Calculated values of mean nearest-neighbour distance and formation energy follow for 19 crystals of three elements. Method: LAK. Program: VASP 6.6.1.

```json
[
  {"crystal": "Fe2RuSn (F-43m)", "mean nearest-neighbour distance (Å)": 2.700, "formation energy (eV/atom)": 0.0591},
  {"crystal": "TiWC2 (Pmm2)", "mean nearest-neighbour distance (Å)": 2.189, "formation energy (eV/atom)": -0.0710},
  {"crystal": "Pb4Te3Se (Pm-3m)", "mean nearest-neighbour distance (Å)": 3.304, "formation energy (eV/atom)": -0.5263},
  {"crystal": "PdIrSi2 (Pmc2_1)", "mean nearest-neighbour distance (Å)": 2.423, "formation energy (eV/atom)": -0.5504},
  {"crystal": "Sr3Si2Sb4 (C2/c)", "mean nearest-neighbour distance (Å)": 2.814, "formation energy (eV/atom)": -0.6357},
  {"crystal": "Ti3AlC (Pm-3m)", "mean nearest-neighbour distance (Å)": 2.277, "formation energy (eV/atom)": -0.6487},
  {"crystal": "TiAl2Pt (P4/mmm)", "mean nearest-neighbour distance (Å)": 2.704, "formation energy (eV/atom)": -0.7371},
  {"crystal": "Ta2PC (P6_3/mmc)", "mean nearest-neighbour distance (Å)": 2.323, "formation energy (eV/atom)": -0.7654},
  {"crystal": "NbAlRu2 (Heusler)", "mean nearest-neighbour distance (Å)": 2.694, "formation energy (eV/atom)": -0.8181},
  {"crystal": "Ag3AsO4 (P-43n)", "mean nearest-neighbour distance (Å)": 1.982, "formation energy (eV/atom)": -0.9479},
  {"crystal": "HfTa2N3 (P-6m2)", "mean nearest-neighbour distance (Å)": 2.263, "formation energy (eV/atom)": -1.0500},
  {"crystal": "Li5TaSe5 (C2/m)", "mean nearest-neighbour distance (Å)": 2.593, "formation energy (eV/atom)": -1.0996},
  {"crystal": "HfCr2N3 (I4/mmm)", "mean nearest-neighbour distance (Å)": 2.101, "formation energy (eV/atom)": -1.1287},
  {"crystal": "In2TeO2 (I4/mmm)", "mean nearest-neighbour distance (Å)": 2.449, "formation energy (eV/atom)": -1.1467},
  {"crystal": "SiCO4 (F-43m)", "mean nearest-neighbour distance (Å)": 1.403, "formation energy (eV/atom)": -1.7963},
  {"crystal": "SnSiO4 (F-43m)", "mean nearest-neighbour distance (Å)": 1.658, "formation energy (eV/atom)": -2.2259},
  {"crystal": "B3SbO6 (C2)", "mean nearest-neighbour distance (Å)": 1.434, "formation energy (eV/atom)": -2.3474},
  {"crystal": "PbTiO3 (P4mm)", "mean nearest-neighbour distance (Å)": 2.001, "formation energy (eV/atom)": -2.6853},
  {"crystal": "LuScF6 (P2/m)", "mean nearest-neighbour distance (Å)": 2.139, "formation energy (eV/atom)": -4.4051}
]
```

On the whole, the formation energy is higher where the mean nearest-neighbour distance is larger. NbAlRu2 goes against this. Its mean nearest-neighbour distance is larger than that of TiWC2 (2.694 Å against 2.189 Å), yet its formation energy is lower (−0.8181 eV/atom against −0.0710 eV/atom). Li5TaSe5 is another exception. It has the larger mean nearest-neighbour distance (2.593 Å against 2.277 Å for Ti3AlC), yet its formation energy is lower, at −1.0996 eV/atom against −0.6487 eV/atom. Of the crystals listed, Fe2RuSn has the highest formation energy (0.0591 eV/atom). The lowest belongs to LuScF6 (−4.4051 eV/atom).